### Defect formation energy, maximum shift of a host atom and outward shift of the neighbours for a set of point defects in crystals that contain sodium

Listed below are the calculated defect formation energy, maximum shift of a host atom and outward shift of the neighbours of 9 point defects in crystals that contain sodium. The calculations were done with MACE-MPA-0+D3(BJ) in MACE.

| crystal | crystal structure | defect | defect formation energy (eV) | max. shift of a host atom (Å) | mean outward shift of neighbours (Å) |
|---|---|---|---|---|---|
| NaLiNb2O6 | R3 | Li vacancy, cell of 39 atoms | 4.55 | 0.14 | 0.110 |
| Na2TaNbO6 | R3 | O vacancy (site 2 of 2), cell of 39 atoms | 5.33 | 0.46 | 0.064 |
| Na3AgS2 | Ibam | Ag-on-Na antisite (site 1 of 2), cell of 24 atoms | 1.92 | 0.11 | -0.068 |
| Na2Zn3Te4 | P-43m | Na vacancy (site 1 of 2), cell of 35 atoms | 1.10 | 0.28 | -0.275 |
| NaSbTe2 | R-3m | Te-on-Na antisite, cell of 28 atoms | 1.89 | 0.06 | -0.021 |
| NaBiTeSe | R3m | Na vacancy, cell of 27 atoms | 2.03 | 0.07 | 0.000 |
| KNa5S6 | Amm2 | Na-on-S antisite (site 1 of 2), cell of 36 atoms | 0.11 | 1.50 | -1.501 |
| NaBH8O7 | P-1 | O vacancy (site 5 of 7), cell of 33 atoms | 3.95 | 1.18 | -1.152 |
| Na2O | antifluorite | O vacancy, cell of 47 atoms | 5.45 | 0.16 | 0.158 |

In most cases, a higher defect formation energy goes together with a larger outward shift of the neighbours. The O vacancy in NaBH8O7 is an exception to this trend: its defect formation energy is higher than that of the Te-on-Na antisite in NaSbTe2 (3.95 eV against 1.89 eV), yet its outward shift of the neighbours is smaller (-1.152 Å against -0.021 Å). The 4 crystals that contain oxygen have a mean defect formation energy of 4.82 eV, compared with 1.41 eV for the remaining crystals.

We consider neutral defects only, and their energies are for atoms exchanged with the pure elements.